**Crystals of space group Cmmm that contain silicon: calculated band gaps**

This table collects calculated band gaps for 7 crystals of space group Cmmm that contain silicon, obtained with MS2 in GPAW. A prior relaxation with r2SCAN provided the crystal structures for these calculations. The column for mean atomic mass is derived from the formula alone.

| crystal | band gap (eV) | mean atomic mass (u) |
|---|---|---|
| SiGeO4 | 3.621 | 27.45 |
| TiSiO4 | 1.479 | 23.32 |
| SnSiO4 | 2.667 | 35.13 |
| ZrSiO4 | 1.754 | 30.55 |
| HfSi | 0.000 | 103.29 |
| TiSi | 0.000 | 37.98 |
| ZrSi | 0.000 | 59.65 |

As a tendency, mean atomic mass and band gap move in opposite directions across these crystals. Compare SnSiO4 and TiSiO4: the mean atomic mass is 35.13 u for SnSiO4 and 23.32 u for TiSiO4, yet the band gap of SnSiO4, 2.667 eV, is larger than that of TiSiO4, 1.479 eV. Averaged over the 4 crystals that contain oxygen, the band gap is 2.380 eV, compared with 0.000 eV for the rest.